### Calculated volume per atom and net spin moment per atom outside the frozen 4f shells of crystals of four elements

I ran PBE calculations in VASP for 7 crystals of four elements, and the table below gives the volume per atom and net spin moment per atom outside the frozen 4f shells that came out of them. Unlike the other columns, the mean atomic mass was not calculated but simply taken from the formula.

| crystal | structure | mean atomic mass (u) | volume per atom (Å³) | net moment per atom, without frozen 4f (μB) |
|---|---|---|---|---|
| TmVMn4Fe7 | Imm2 | 64 | 12.36 | 1.0 |
| Sm2Ga3Co14B2 | C2/m | 65 | 12.63 | 0.7 |
| SmTmFe4Co13 | R3m | 69 | 12.86 | 1.5 |
| Pr2V3Cu9P7 | Pm | 58 | 14.31 | 0.1 |
| NdYV8B2 | P6/mmm | 55 | 15.38 | 0.0 |
| SmMnInCu4 | Pnma | 82 | 16.42 | 0.0 |
| Dy3GaFeS7 | P6_3 | 70 | 20.09 | 0.0 |

The net spin moment per atom outside the frozen 4f shells and the volume per atom broadly run against each other here, so that a larger net spin moment per atom outside the frozen 4f shells usually comes with a smaller volume per atom. An example that does not follow the pattern is SmTmFe4Co13, whose net spin moment per atom outside the frozen 4f shells of 1.5 μB exceeds the 1.0 μB of TmVMn4Fe7, while the volume per atom of SmTmFe4Co13 (12.86 Å³) is larger than that of TmVMn4Fe7 (12.36 Å³). The mean net spin moment per atom outside the frozen 4f shells is 0.8 μB for the 3 crystals that contain iron and 0.2 μB for all the others.

Calculations like these leave open whether all of the crystals can be made, and some have so far only been described on paper.